## Computed values of density and volume per atom for crystals of two elements

Listed in the table are the density and volume per atom of 8 crystals of two elements, computed with PBE+SOC using the VASP 6.6.1 code. The mean atomic mass was not obtained from the calculations but simply worked out from each formula.

| crystal | structure | mean atomic mass (u) | density (g/cm³) | volume per atom (Å³) |
|---|---|---|---|---|
| AgW3 | Cu3Au type | 165 | 17.08 | 16.02 |
| HfRh3 | Cu3Au type | 122 | 13.25 | 15.27 |
| InCu3 | Cu3Au type | 76 | 8.78 | 14.44 |
| LaSn3 | Cu3Au type | 124 | 7.37 | 27.90 |
| FeSi | P2_13 | 42 | 6.33 | 11.00 |
| ZrO2 | fluorite | 41 | 6.11 | 11.17 |
| TiN | rock salt | 31 | 5.35 | 9.61 |
| Si3Sn | P3m1 | 51 | 3.51 | 24.02 |

The volume per atom is largest for LaSn3 (27.90 Å³) and smallest for TiN (9.61 Å³). If you sort the table by volume per atom, you will find that a larger volume per atom generally means a higher mean atomic mass. Si3Sn and HfRh3 are an example that does not fit. Although the volume per atom of Si3Sn is larger (24.02 Å³, versus 15.27 Å³ for HfRh3), its mean atomic mass is lower (51 u, versus 122 u).